### Calculated change in volume per atom and distance to the site's neighbours for point defects in crystals that contain lanthanum

The table lists the change in volume per atom and distance to the site's neighbours of 6 point defects in crystals that contain lanthanum, calculated with PET-OMat-S in UPET 0.3.1.

| crystal | crystal structure | defect | change in volume (%) | mean distance to neighbours (Å) |
|---|---|---|---|---|
| LaAs | rock salt | 3.7% Ca | -0.18 | 3.11 |
| BaLa2MnS5 | I4/mcm | Eu-doped, cell of 36 atoms | -0.36 | 3.04 |
| La3Pd3As4 | I-43d | 16.7% Zn | -0.03 | 2.84 |
| La3YO6 | P3m1 | 5.56% F | 0.05 | 2.49 |
| LaTaO4 | P2_1/c | Mo-doped, cell of 24 atoms | -0.05 | 2.00 |
| LaB2C2 | P4/mbm | 12.5% P | 5.80 | 1.87 |

Of all entries, LaB2C2 with 12.5% P reaches the largest change in volume per atom (5.80 %), while Eu-doped BaLa2MnS5 stays at the smallest (-0.36 %). Crystals with a larger change in volume per atom mostly have a smaller distance to the site's neighbours. LaAs with 3.7% Ca breaks the pattern relative to Eu-doped BaLa2MnS5. Its change in volume per atom is larger (-0.18 % against -0.36 %), and still its distance to the site's neighbours is larger (3.11 Å against 3.04 Å).